Crystals that contain oxygen and their Debye temperature and volume per atom

VASP was used with PBE for all entries. The table holds Debye temperature and volume per atom. It covers 10 crystals that contain oxygen.

| crystal | structure | elastic Debye temperature (K) | volume per atom (Å³) |
|---|---|---|---|
| ScAlO3 | cubic perovskite | 872.05 | 9.687 |
| Sc2Ti2O7 | Fd-3m | 717.08 | 10.952 |
| HfGeO4 | Cmmm | 558.00 | 11.263 |
| ScGaIn2O6 | P-6m2 | 475.92 | 12.635 |
| TiSnO4 | I-4m2 | 436.29 | 13.075 |
| BaSrZrTiO6 | Pmmm | 565.65 | 13.715 |
| Ti2SnPbO6 | R-3 | 334.40 | 15.916 |
| BaCd3O4 | Pm-3m | 303.28 | 16.076 |
| Ba2TaBiO6 | C2/m | 319.93 | 16.246 |
| Sc2TaNbN4O2 | Amm2 | 372.68 | 16.547 |

ScAlO3 has the highest Debye temperature in the table, at 872.05 K. BaCd3O4 has the lowest, at 303.28 K. A larger volume per atom mostly goes with a lower Debye temperature. The link is not strict. An exception is BaSrZrTiO6 compared with ScGaIn2O6. Its volume per atom is larger: 13.715 Å³ versus 12.635 Å³. Its Debye temperature is higher: 565.65 K versus 475.92 K. Sc2TaNbN4O2 and BaCd3O4 likewise go against the tendency. The volume per atom of Sc2TaNbN4O2 is 16.547 Å³, and that of BaCd3O4 is 16.076 Å³. The larger volume per atom belongs to Sc2TaNbN4O2. Even so, Sc2TaNbN4O2 has the higher Debye temperature. Its value is 372.68 K, compared with 303.28 K for BaCd3O4.